Calculated maximum zone-centre phonon frequency without LO shift and volume per atom of crystals of space group Fmm2

For this report I calculated the maximum zone-centre phonon frequency without LO shift and volume per atom of 19 crystals of space group Fmm2, using PET-OMat-S in UPET, and the results are gathered in the table below. The mean atomic mass in the table is not a calculated result, as it follows directly from the chemical formula. Calculations of this kind do not show whether all of these crystals can actually be made, and some of them exist only on paper.

<table>
<tr><th>crystal</th><th>max. phonon at Γ, no LO shift (cm⁻¹)</th><th>volume per atom (Å³)</th><th>mean atomic mass (u)</th></tr>
<tr><td>Co7Pt</td><td>287.7</td><td>11.54</td><td>76.0</td></tr>
<tr><td>CoNiCu</td><td>257.6</td><td>11.24</td><td>60.4</td></tr>
<tr><td>NbW2Mo2</td><td>235.5</td><td>16.39</td><td>130.5</td></tr>
<tr><td>CoNi2PtB2</td><td>501.4</td><td>9.67</td><td>65.5</td></tr>
<tr><td>Cr2Fe2Ni</td><td>312.7</td><td>11.32</td><td>54.9</td></tr>
<tr><td>Al3NiCu2</td><td>373.0</td><td>13.67</td><td>44.5</td></tr>
<tr><td>TiTaAl9Ni</td><td>375.8</td><td>15.54</td><td>44.2</td></tr>
<tr><td>Ga2Tl2Te3Se</td><td>233.2</td><td>31.44</td><td>126.2</td></tr>
<tr><td>CoNi3B2</td><td>492.2</td><td>8.69</td><td>42.8</td></tr>
<tr><td>MnCoNi2B2</td><td>517.3</td><td>8.84</td><td>42.1</td></tr>
<tr><td>NiCuRh</td><td>247.6</td><td>12.62</td><td>75.0</td></tr>
<tr><td>HfW5Si9</td><td>403.3</td><td>14.40</td><td>90.0</td></tr>
<tr><td>FeCoPd2B2</td><td>440.4</td><td>10.58</td><td>58.2</td></tr>
<tr><td>Zn2Cd2TeSe3</td><td>187.2</td><td>28.11</td><td>90.0</td></tr>
<tr><td>Cu2SiP2Cl2</td><td>550.5</td><td>23.29</td><td>41.1</td></tr>
<tr><td>Nb2Si2Ge3C</td><td>743.1</td><td>17.75</td><td>59.0</td></tr>
<tr><td>AlCo2Ni2Si7</td><td>392.1</td><td>13.20</td><td>38.2</td></tr>
<tr><td>Al3CdPd2</td><td>312.1</td><td>17.42</td><td>67.7</td></tr>
<tr><td>TaV7N8</td><td>716.1</td><td>8.93</td><td>40.6</td></tr>
</table>

There is a general tendency for the mean atomic mass to be lower where the maximum zone-centre phonon frequency without LO shift is higher. Nb2Si2Ge3C goes against this. Its maximum zone-centre phonon frequency without LO shift is higher than that of AlCo2Ni2Si7 (743.1 cm⁻¹ against 392.1 cm⁻¹), yet its mean atomic mass is higher (59.0 u against 38.2 u). Likewise, HfW5Si9 has a higher maximum zone-centre phonon frequency without LO shift than CoNiCu (403.3 cm⁻¹ and 257.6 cm⁻¹ respectively), but the mean atomic mass of HfW5Si9 is higher, with 90.0 u against 60.4 u. Nb2Si2Ge3C comes out with the highest maximum zone-centre phonon frequency without LO shift in the table, 743.1 cm⁻¹, whilst Zn2Cd2TeSe3 has the lowest maximum zone-centre phonon frequency without LO shift, 187.2 cm⁻¹.